For 9 crystals that contain zirconium, the mean nearest-neighbour distance and density were computed with r2SCAN using the unnamed plane-wave code, and the results are given in the table.

| crystal | structure | mean nearest-neighbour distance (Å) | density (g/cm³) |
|---|---|---|---|
| ZrSnO4 | I4_1/a | 2.006 | 6.616 |
| Sr3ZrNb2O9 | P-3m1 | 2.192 | 5.602 |
| ZrNb2Pb3O9 | Cmmm | 2.197 | 8.421 |
| ZrHf2NbN4 | I-4m2 | 2.230 | 10.773 |
| ZrHfPb2O6 | P4/mmm | 2.240 | 9.090 |
| Zr3HfNb2N6 | P3m1 | 2.247 | 8.668 |
| Ba3Zr2HfO9 | P4/mmm | 2.268 | 6.871 |
| ZrTiWSi6 | P2 | 2.552 | 6.233 |
| LiZrTa | P6_3/mmc | 2.751 | 8.539 |

Among these crystals, ZrHf2NbN4 shows the highest density (10.773 g/cm³), while Sr3ZrNb2O9 shows the lowest (5.602 g/cm³). For the crystals listed, the mean nearest-neighbour distance varies without any clear dependence on the density. Separating the 4 crystals that contain hafnium from the rest gives mean density values of 8.851 g/cm³ and 7.082 g/cm³ respectively. The mean nearest-neighbour distance of Zr3HfNb2N6 is 2.247 Å, that of LiZrTa is 2.751 Å, even though their density is nearly identical (8.668 g/cm³ and 8.539 g/cm³).